Listed below are the formation energy and band gap of 8 crystals that contain antimony. All values were calculated with AM05 in Quantum ESPRESSO 7.5.

| crystal | structure | formation energy (eV/atom) | band gap (eV) |
|---|---|---|---|
| Ta6AuSb | Pm-3 | -0.0726 | 0.0 |
| AlGaIn2Sb3As | Amm2 | -0.1237 | 0.0 |
| VRuSb | half-Heusler | -0.1758 | 0.2 |
| GaInSbAs | R3m | -0.1803 | 0.0 |
| VFeSb | half-Heusler | -0.2397 | 0.3 |
| Ga4SbAsP2 | P-42m | -0.2724 | 0.3 |
| ZrCoSb | half-Heusler | -0.7864 | 1.1 |
| LiYRhSb | F-43m | -0.8386 | 0.8 |

Crystals with a higher formation energy tend to have a smaller band gap. Against this tendency, VRuSb has a higher formation energy than GaInSbAs (-0.1758 eV/atom and -0.1803 eV/atom) and still a larger band gap (0.2 eV and 0.0 eV).

As is usual for AM05, the calculated band gaps are expected to be smaller than measured ones.